Table of density, Fermi velocity and volume per atom for crystals of three elements

For 10 crystals of three elements, the table gives the density, Fermi velocity and volume per atom as calculated with PBE in SIESTA 5.4.2. The mean atomic mass is not a calculated result. It follows from the formula.

```
crystal  structure  density (g/cm³)  mean Fermi velocity (×10⁵ m/s)  volume per atom (Å³)  mean atomic mass (u)
TaAlW        P-6m2            12.75                            4.79                  17.0                130.59
CuAgPt        P3m1            13.43                            8.23                  15.1                122.17
NiPtMo        Imm2            13.85                            4.07                  14.0                116.57
NbAl2Ir     P4/mmm             9.11                            4.68                  15.4                 84.77
ZrCdCu2    Heusler             8.41                            5.42                  16.3                 82.68
YIrC2         Amm2             9.27                            4.00                  13.7                 76.29
Fe2CoPd       Cmmm             9.05                            3.00                  12.7                 69.26
Ti2MnRu     P4/mmm             7.44                            4.30                  14.1                 62.94
Al2NiCu    Heusler             5.80                            9.99                  12.6                 44.05
NaCdO2      P4/mmm             5.44                            1.68                  12.8                 41.85
```

As a rule, where the density is higher, the mean atomic mass is higher too. Compare NiPtMo with TaAlW: NiPtMo has the higher density, 13.85 g/cm³ against 12.75 g/cm³, while its mean atomic mass of 116.57 u is lower than the 130.59 u of TaAlW. A larger volume per atom explains why TaAlW falls behind NiPtMo in density despite heavier atoms. The volumes per atom are 17.0 Å³ for TaAlW and 14.0 Å³ for NiPtMo.